# Computed values: formation energy and net spin moment per atom of crystals that contain palladium

Below you will find 15 crystals that contain palladium. Their formation energy and net spin moment per atom were calculated with PBEsol, and GPAW was the program used. Keep in mind that the mean atomic mass needs no calculation of this kind, since the formula already fixes it.

```
crystal,structure,formation energy (eV/atom),mean atomic mass (u),net moment per atom (μB)
MnCoPdPt5,Pmm2,-0.1236,149.5,0.80
FeCoAuPd,Pmmm,0.0828,104.5,1.28
CrFePdPt,Pmm2,-0.1092,102.3,0.00
Co3Pd4Sn4,P3m1,-0.2354,97.9,0.04
Mn4AlPd2Bi,Cm,0.0850,83.6,1.69
FeCo2NiPd4,Pm,0.0414,82.3,1.07
FeNiPd2,P2/m,0.0116,81.8,1.09
MnPd,WC type,0.1179,80.7,2.08
Co3Ni7PdPt,Pmmm,0.0394,74.1,0.86
MnNiPdGe,F-43m,-0.2039,73.2,0.98
Mn2CoPdGe2,P-6m2,-0.1753,70.1,1.01
Co6Pd,P-3m1,0.0602,65.7,1.43
Fe9CoPd2,P4/mmm,0.0564,64.5,2.21
Fe3Co4Pd,Pm,0.0576,63.7,1.88
VNi2Pd3Si3,Amm2,-0.5023,63.5,0.13
```

One trend stands out: when the net spin moment per atom is larger, the formation energy is in most cases higher too. Looking closely, MnNiPdGe and CrFePdPt do not fit the pattern. The net spin moment per atom is 0.98 μB for MnNiPdGe and 0.00 μB for CrFePdPt, while the formation energy is −0.2039 eV/atom for MnNiPdGe and −0.1092 eV/atom for CrFePdPt, so the formation energy of MnNiPdGe is lower. A quick scan shows that the formation energy ranges from −0.5023 eV/atom for VNi2Pd3Si3 up to 0.1179 eV/atom for MnPd.